Using HSE06 in the unnamed code, we calculated the band gap and electron affinity of 9 films that contain arsenic, and the results are listed below. The geometries come from an earlier relaxation with r2SCAN.

| crystal | crystal structure | film | band gap (eV) | electron affinity (eV) |
|---|---|---|---|---|
| CuSiAsS(11-20) | R3m | 7.5 Å | 1.2 | 4.5 |
| FeAsSe(001) | P2_1/c | 10.8 Å | 1.2 | 4.5 |
| Ga2In3As3P2(11-20) | R3m | 6.2 Å | 1.0 | 4.4 |
| In6SbAs2P3(10-10) | P31m | 19.5 Å | 1.1 | 4.0 |
| In2AgAsSe2(100) | I-4m2 | 4.3 Å | 1.1 | 4.0 |
| GaInAs2(11-20) | R3m | 12.5 Å | 1.4 | 3.9 |
| BiAsSe(110) | Pnma | 8.7 Å | 1.4 | 3.7 |
| Al3InBAs5(11-20) | R3m | 3.9 Å | 2.1 | 3.6 |
| BaHfAs2(11-20) | R-3m | 8.0 Å | 0.8 | 2.9 |

Knowing the band gap of a crystal in this set tells you little about its electron affinity.